# Crystals that contain sodium, band gaps

This table holds the calculated band gaps of 10 crystals that contain sodium. The calculations were done in VASP 6.6.1 at the PBE0 level. The structures used here come from an earlier relaxation with PBE. No calculation is involved in the mean atomic mass. It is fixed by the formula.

| crystal | structure | band gap (eV) | mean atomic mass (u) |
|---|---|---|---|
| NaBr | NiAs type | 5.4 | 51 |
| NaHO | Cmcm | 5.3 | 13 |
| NaCuO2 | C2/m | 3.2 | 30 |
| KNaBi2O6 | R3 | 3.0 | 58 |
| NaGaSeS | P3m1 | 2.6 | 51 |
| Na2BiSbSe4 | Imma | 2.2 | 87 |
| NaSc3HgSb4 | P-43m | 1.7 | 94 |
| NaMn7O7F | P3m1 | 0.8 | 34 |
| Na4BrN | P-6m2 | 0.5 | 31 |
| Na4IN | P-6m2 | 0.5 | 39 |

Compare NaBr and NaHO: with a band gap of 5.4 eV and 5.3 eV, they are very close, yet the mean atomic mass is 51 u for one and 13 u for the other. For these crystals, the band gap and the mean atomic mass appear to be unrelated.